We start from a table of 11 films with (10-10) faces. The columns give the surface energy and work function, which were obtained from PBEsol calculations run in CP2K 2026.2.

| crystal | crystal structure | film | surface energy (J/m²) | work function (eV) |
|---|---|---|---|---|
| Bi2Se(10-10) | P-3m1 | 7.2 Å | 0.49 | 4.1 |
| LiCd(10-10) | R-3m | 3.5 Å | 0.69 | 3.4 |
| InCuO2(10-10) | R-3m | 5.7 Å | 1.34 | 5.6 |
| NbSiC2(10-10) | P6_3mc | 11.1 Å | 1.73 | 4.3 |
| Pd(10-10) | hcp | 14.1 Å | 1.76 | 5.3 |
| CoPd(10-10) | NiAs type | 4.6 Å | 1.90 | 5.0 |
| ZrRuAs(10-10) | P-62m | 17.0 Å | 2.28 | 3.8 |
| Ni(10-10) | hcp | 4.2 Å | 2.40 | 5.1 |
| NbN(10-10) | NiAs type | 5.1 Å | 2.52 | 3.5 |
| Nb2CN(10-10) | P-3m1 | 10.4 Å | 2.67 | 3.6 |
| YAl2N3(10-10) | P-3m1 | 10.8 Å | 2.77 | 3.9 |

In this set of crystals, knowing the surface energy tells us little about the work function. If we sort by surface energy, YAl2N3(10-10) comes out on top with 2.77 J/m² and Bi2Se(10-10) ends up last with 0.49 J/m². The 3 crystals that contain nitrogen have a mean surface energy of 2.65 J/m². For the others, the mean is 1.57 J/m². NbSiC2(10-10) and Pd(10-10) have almost equal surface energy, 1.73 J/m² and 1.76 J/m². Their work function, however, is quite different, 4.3 eV for NbSiC2(10-10) and 5.3 eV for Pd(10-10).